What you see in the table are the maximum atomic spin moment and maximum gap near the Fermi level of 8 point defects in crystals that contain strontium, calculated with HSEsol using VASP. The geometry of each crystal comes from an earlier relaxation with r2SCAN.

\begin{tabular}{lrrrr}
\hline
crystal & crystal structure & defect & max. spin moment of an atom (μB) & max. gap near the Fermi level (eV) \\
\hline
SrCaTi2O6 & I-42m & Ti vacancy, cell of 39 atoms & 0.44 & 1.8 \\
SrTiO3 & I4/mcm & Mn-doped, cell of 40 atoms & 2.88 & 2.7 \\
Sr2ZrTiO6 & I4/m & Ti-on-Sr antisite, cell of 30 atoms & 0.92 & 2.4 \\
SrCu2O2 & I4\_1/amd & 25\% N & 0.40 & 1.1 \\
Sr2TaInO6 & C2/m & Sr vacancy, cell of 29 atoms & 0.54 & 4.8 \\
Sr3BPO3 & P6\_3/mmc & 12.5\% S & 0.01 & 2.3 \\
Sr2ZrSnO6 & I4/m & 8.33\% N & 0.62 & 3.8 \\
SrWO4 & I4\_1/a & Ta-doped, cell of 24 atoms & 0.34 & 4.9 \\
\hline
\end{tabular}

- The maximum atomic spin moment spans from 0.01 μB for Sr3BPO3 with 12.5% S up to 2.88 μB for Mn-doped SrTiO3.
- Sorting by maximum gap near the Fermi level tells you little about the maximum atomic spin moment. The two don't follow each other in any obvious way in this set.
- The 3 crystals that contain titanium have a mean maximum atomic spin moment of 1.41 μB. For the rest, the mean is 0.38 μB.